Calculated minimum direct gap and ionisation energy across films with (110) faces

The table below collects the calculated minimum direct gap and ionisation energy of 19 films with (110) faces, obtained with r2SCAN+D3(BJ) in the unnamed plane-wave code.

<table>
<tr><th>crystal</th><th>crystal structure</th><th>film</th><th>minimum direct gap (eV)</th><th>ionisation energy (eV)</th></tr>
<tr><td>Li2ClF(110)</td><td>P4/mmm</td><td>11.8 Å</td><td>7.30</td><td>7.8</td></tr>
<tr><td>SiO2(110)</td><td>rutile</td><td>8.9 Å</td><td>4.47</td><td>8.1</td></tr>
<tr><td>ThGeO4(110)</td><td>I4_1/amd</td><td>12.8 Å</td><td>4.19</td><td>7.3</td></tr>
<tr><td>CdF2(110)</td><td>fluorite</td><td>3.8 Å</td><td>4.10</td><td>8.1</td></tr>
<tr><td>ZnCN2(110)</td><td>I-42d</td><td>9.3 Å</td><td>3.98</td><td>6.3</td></tr>
<tr><td>Sr2SnO4(110)</td><td>Cmce</td><td>10.4 Å</td><td>2.85</td><td>5.3</td></tr>
<tr><td>GaAlP2(110)</td><td>I-42d</td><td>3.9 Å</td><td>2.57</td><td>6.1</td></tr>
<tr><td>AlGa2N3(110)</td><td>–</td><td>10 Å, Al at the surface</td><td>2.36</td><td>5.7</td></tr>
<tr><td>LaSO(110)</td><td>Cmce</td><td>10.7 Å</td><td>2.30</td><td>3.8</td></tr>
<tr><td>GaN(110)</td><td>–</td><td>10 Å, Ga at the surface</td><td>2.02</td><td>5.9</td></tr>
<tr><td>MgHgTe2(110)</td><td>I-42d</td><td>11.4 Å</td><td>1.76</td><td>5.6</td></tr>
<tr><td>LiZnP(110)</td><td>half-Heusler</td><td>18.3 Å</td><td>1.71</td><td>4.2</td></tr>
<tr><td>BeSnP2(110)</td><td>I-42d</td><td>3.8 Å</td><td>1.64</td><td>5.7</td></tr>
<tr><td>ScGa2N3(110)</td><td>–</td><td>10 Å, Sc at the surface</td><td>1.46</td><td>3.3</td></tr>
<tr><td>ZnO(110)</td><td>P4_2/mnm</td><td>13.7 Å</td><td>1.43</td><td>6.1</td></tr>
<tr><td>InCuSe2(110)</td><td>I-42d</td><td>10.2 Å</td><td>0.81</td><td>5.1</td></tr>
<tr><td>SrCaSbI(110)</td><td>P4/mmm</td><td>13.2 Å</td><td>0.71</td><td>3.7</td></tr>
<tr><td>Li2VO2F(110)</td><td>C2/m</td><td>7.9 Å</td><td>0.65</td><td>3.2</td></tr>
<tr><td>Ga2InN3(110)</td><td>–</td><td>10 Å, In at the surface</td><td>0.44</td><td>4.8</td></tr>
</table>

As a rule, the minimum direct gap tends to be larger where the ionisation energy is higher. For ZnO(110), the ionisation energy of 6.1 eV exceeds the 3.8 eV of LaSO(110), yet its minimum direct gap is smaller, 1.43 eV against 2.30 eV, contrary to the trend.